Results for crystals of four elements: isotopically pure lattice thermal conductivity at 300 K, minimum direct gap, maximum zone-centre phonon frequency without LO shift and effective hole mass

For 6 crystals of four elements, isotopically pure lattice thermal conductivity at 300 K, minimum direct gap, maximum zone-centre phonon frequency without LO shift and effective hole mass were calculated with r2SCAN in VASP 6.6.1 and are given in the table.

```
crystal	structure	lattice thermal conductivity at 300 K, single isotopes (W/(m K))	minimum direct gap (eV)	max. phonon at Γ, no LO shift (cm⁻¹)	hole mass (mₑ)
CaMg2AsP	P3m1	6.3	2.693	312.0	0.351
LuScIn2N4	P2/m	11.0	2.441	609.3	0.422
Sc2AlInN4	C2/m	7.8	2.208	668.9	0.656
AlGaPN	Pmc2_1	37.8	0.698	707.3	0.476
ScAl2GaN4	P2/m	12.8	2.282	741.6	0.544
KAs4BrO6	P6/mmm	3.2	3.810	813.1	1.083
```

Where the maximum zone-centre phonon frequency without LO shift was higher, the effective hole mass was mostly larger too. AlGaPN and Sc2AlInN4 did not fit the tendency. AlGaPN had the higher maximum zone-centre phonon frequency without LO shift, 707.3 cm⁻¹ against 668.9 cm⁻¹, and still the smaller effective hole mass, 0.476 mₑ against 0.656 mₑ. The highest maximum zone-centre phonon frequency without LO shift was found for KAs4BrO6, at 813.1 cm⁻¹. The lowest maximum zone-centre phonon frequency without LO shift was that of CaMg2AsP, at 312.0 cm⁻¹.